All entries are calculated values: the band gap and ionisation energy of 11 films with (110) faces, computed with PBEsol using GPAW. The crystal structures used here had previously been relaxed with LDA.

```
crystal         crystal structure                     film  band gap (eV)  ionisation energy (eV)
In5Bi2Sb3(110)                  –  11 Å, Bi at the surface            0.5                    4.19
GaSb(110)             zinc blende                   17.1 Å            0.5                    4.49
InSb(110)                       –  11 Å, Sb at the surface            0.5                    4.54
InCuTe2(110)                I-42d                    8.7 Å            0.8                    4.49
ZrSnS4(110)                  Imma                    7.6 Å            0.9                    6.14
CdTe(110)             zinc blende                    6.8 Å            1.5                    5.21
SrO(110)                rock salt                    3.6 Å            1.9                    3.20
SiS2(110)                   I-42d                    5.7 Å            2.1                    6.32
Ta2O5(110)                   Cmmm                   11.0 Å            2.4                    6.51
ZrHfO4(110)                I4_1/a                    7.1 Å            3.5                    5.71
CaF2(110)                fluorite                    9.4 Å            5.8                    6.63
```

A higher ionisation energy is, for most entries, accompanied by a larger band gap. One exception concerns InSb(110) and SrO(110). The ionisation energy is higher for InSb(110) (4.54 eV) than for SrO(110) (3.20 eV), whereas the band gap is smaller for InSb(110) (0.5 eV) than for SrO(110) (1.9 eV). The mean band gap is 0.5 eV for the 3 crystals that contain antimony and 2.4 eV for all other crystals in the table. A similar ionisation energy does not imply a similar band gap: Ta2O5(110) and CaF2(110) agree closely in ionisation energy (6.51 eV and 6.63 eV), yet their band gaps are 2.4 eV and 5.8 eV.